**Films with (110) faces and their calculated density of states near the Fermi level, surface energy and work function**

I ran PBEsol calculations in VASP for 10 films with (110) faces, and the table gives the resulting density of states near the Fermi level, surface energy and work function.

```
crystal,crystal structure,film,DOS within 0.2 eV of the Fermi level (states/eV per atom),surface energy (J/m²),work function (eV)
Na2HgSn(110),F-43m,7.6 Å,0.33,0.39,2.5
ZrHfCN(110),P4/mmm,4.6 Å,0.34,1.87,2.6
W6C5(110),C2/m,13.1 Å,0.39,2.40,4.3
ZrRu(110),CsCl type,18.3 Å,0.52,2.31,4.2
TiRu(110),CsCl type,10.8 Å,0.68,2.85,4.6
ZnCo2Sn(110),P4/mmm,8.6 Å,0.88,1.27,4.7
Al2GaCo3(110),P4/mmm,6.0 Å,0.93,2.22,4.9
Fe(110),bcc,11.9 Å,1.07,2.85,4.9
Ni4W(110),I4/m,8.0 Å,1.16,2.98,4.7
Nb(110),bcc,13.9 Å,1.36,2.30,4.6
```

The density of states near the Fermi level ranges from 0.33 states/eV per atom for Na2HgSn(110) to 1.36 states/eV per atom for Nb(110). The density of states near the Fermi level and the work function broadly rise together. Crystals with a higher density of states near the Fermi level mostly also have a larger work function. One departure from the trend: Nb(110) has a higher density of states near the Fermi level than Al2GaCo3(110) (1.36 states/eV per atom versus 0.93 states/eV per atom), while its work function is smaller (4.6 eV versus 4.9 eV).